# Computed distance to the site's neighbours and change in volume per atom for point defects in crystals that contain lanthanum

The 17 point defects in crystals that contain lanthanum in the table below were calculated with PET-OMat-S in UPET, and for each we give the distance to the site's neighbours and change in volume per atom.

| crystal | crystal structure | defect | mean distance to neighbours (Å) | change in volume (%) |
|---|---|---|---|---|
| La2AlFeO6 | R-3 | Si-doped, cell of 40 atoms | 1.820 | 0.93 |
| La2Ti2O7 | Cmc2_1 | Fe-doped, cell of 44 atoms | 1.997 | -0.86 |
| LaScO3 | Pnma | 12.5% Ti | 2.018 | -1.17 |
| KLaTi2O6 | P4/mmm | 16.7% N | 2.034 | 1.76 |
| La2TiBiO6 | R3 | Sn-doped, cell of 40 atoms | 2.064 | 1.20 |
| LaTaO4 | Cmc2_1 | 6.25% P | 2.467 | 3.39 |
| LaCuSO | P4/nmm | Sb-doped, cell of 32 atoms | 2.581 | 2.60 |
| LaGa2Pt3 | P6/mmm | 16.7% Al | 2.581 | -0.20 |
| LaRu3Si2 | P6/mmm | 25% Sb | 2.615 | 4.22 |
| BaLaAuSi3 | Amm2 | As-doped, cell of 24 atoms | 2.633 | 0.67 |
| LaIr2 | cubic Laves | 25% Cu | 2.654 | -2.52 |
| LaIrSi3 | I4mm | As-doped, cell of 25 atoms | 2.676 | 0.83 |
| La3GaBr3 | Pm-3m | Cl-doped, cell of 28 atoms | 3.006 | -0.61 |
| La2SO2 | P-3m1 | 16.7% As, +3% biaxial strain in the (0001) plane | 3.093 | 0.99 |
| LaSe | rock salt | I-doped, cell of 32 atoms | 3.197 | 1.12 |
| LaMgGa | P-62m | Li-doped, cell of 27 atoms | 3.273 | -0.45 |
| LaPt5 | P6/mmm | 16.7% Ba | 3.433 | 0.74 |

LaRu3Si2 with 25% Sb has the largest change in volume per atom in the table, at 4.22 %, and LaIr2 with 25% Cu has the smallest change in volume per atom, at -2.52 %. Comparing the distance to the site's neighbours with the change in volume per atom, no clear trend emerges across these crystals. Although their distance to the site's neighbours is nearly identical, 2.581 Å for LaGa2Pt3 with 16.7% Al and 2.615 Å for LaRu3Si2 with 25% Sb, the two differ clearly in change in volume per atom, with -0.20 % and 4.22 %.